### Computed distance to the site's neighbours and change in volume per atom of selected point defects in crystals that contain platinum

This table collects calculated distance to the site's neighbours and change in volume per atom for 9 point defects in crystals that contain platinum, obtained with r2SCAN in the unnamed plane-wave code.

```
crystal,crystal structure,defect,mean distance to neighbours (Å),change in volume (%)
Pt2Bi2O7,Fd-3m,"Cd-doped, cell of 44 atoms",2.44,-1.367
Ni3Pd2Pt3Si4,Pm,"Ge-doped, cell of 24 atoms",2.47,1.149
Ni3Pt,Cu3Au type,"Pd-doped, cell of 32 atoms",2.62,1.244
NiPtSi2,Pm,16.7% Ge,2.73,1.937
PtTe2,CdI2 type,"Al-doped, cell of 27 atoms",2.75,3.289
Al2NiPt,I4/mmm,"Pd-doped, cell of 32 atoms",2.76,-0.176
Pt2W,Immm,"Ta-doped, cell of 27 atoms",2.79,0.481
ZnAgPt2,P4/mmm,"Cd-doped, cell of 32 atoms",2.80,0.308
InPt7,Fm-3m,"Hg-doped, cell of 32 atoms",2.83,0.066
```

The largest distance to the site's neighbours belongs to Hg-doped InPt7, at 2.83 Å, while Cd-doped Pt2Bi2O7 has the smallest, at 2.44 Å. For these crystals, knowing the change in volume per atom says little about the distance to the site's neighbours.